### The distance to the site's neighbours and change in volume per atom of point defects in crystals that contain niobium

This table covers 12 point defects in crystals that contain niobium. The distance to the site's neighbours and change in volume per atom shown for each were computed with PET-MAD-S 1.6+D3(BJ), and the runs were done in UPET.

| crystal | crystal structure | defect | mean distance to neighbours (Å) | change in volume (%) |
|---|---|---|---|---|
| Li2NbBiO6 | R-3 | W-doped, cell of 40 atoms | 1.9171 | -0.243 |
| LiNbO2 | P6_3/mmc | W-doped, cell of 32 atoms | 2.0954 | -0.708 |
| Ta3NbN4 | Cmm2 | 25% S | 2.3468 | 11.143 |
| YNbO4 | P2/c | Pb-doped, cell of 24 atoms | 2.3947 | 1.059 |
| TaNbO5 | Pm | 10% Cl | 2.4365 | 1.361 |
| NbP | I4_1md | W-doped, cell of 36 atoms | 2.4896 | -0.568 |
| TaNbP2 | C2 | 11.1% Ti | 2.5008 | -0.321 |
| NbP2 | C2/m | V-doped, cell of 36 atoms | 2.5149 | -1.145 |
| NbS3 | P-1 | Zr-doped, cell of 32 atoms | 2.6109 | 0.556 |
| TaNbAsP | Pc | 12.5% Se | 2.6156 | 0.568 |
| TaNb3Sb4 | Cm | Zr-doped, cell of 32 atoms | 2.8549 | 0.973 |
| TaNbP4 | Cm | Sn-doped, cell of 36 atoms | 2.8981 | 1.726 |

The change in volume per atom spans from -1.145 % for V-doped NbP2 to 11.143 % for Ta3NbN4 with 25% S. We see no clear trend linking the change in volume per atom to the distance to the site's neighbours in this set.